**Computed elastic constant C44, degree of spin polarisation near the Fermi level, net spin moment per atom and Debye temperature in crystals of space group I4/mmm**

For this exercise I calculated the elastic constant C44, degree of spin polarisation near the Fermi level, net spin moment per atom and Debye temperature of 11 crystals of space group I4/mmm with PBEsol, running the unnamed code, and collected the results in the table below.

```
crystal       C44 (GPa)  degree of spin polarisation (%)  net moment per atom (μB)  elastic Debye temperature (K)
Al3Fe4           118.67                            20.27                      1.07                            491
FeCo8            155.25                            69.72                      1.72                            522
Sc2Zn4FeGe2       51.16                            22.00                      0.20                            369
Zr2VN3           103.90                            34.69                      0.19                            674
Ba2Fe2Se2OF2      39.94                            55.32                      0.88                            301
CsCr2P2           19.75                            25.56                      0.89                            279
ThCo2Si2         115.17                            31.90                      0.19                            411
FeCo4Ni4         162.48                            67.28                      1.29                            523
Ba2Fe2H2Se2O      38.08                            54.78                      0.87                            298
AlFe7            145.13                            13.98                      1.73                            518
MnCo5Pd2         147.39                            45.59                      1.55                            464
```

On the whole, Debye temperature rises with elastic constant C44 in this table, though not in every case. Not every pair fits. The Debye temperature of MnCo5Pd2 is lower than that of Zr2VN3 (464 K against 674 K), although the elastic constant C44 of MnCo5Pd2 is higher (147.39 GPa against 103.90 GPa). The highest Debye temperature in the table belongs to Zr2VN3 (674 K), the lowest to CsCr2P2 (279 K).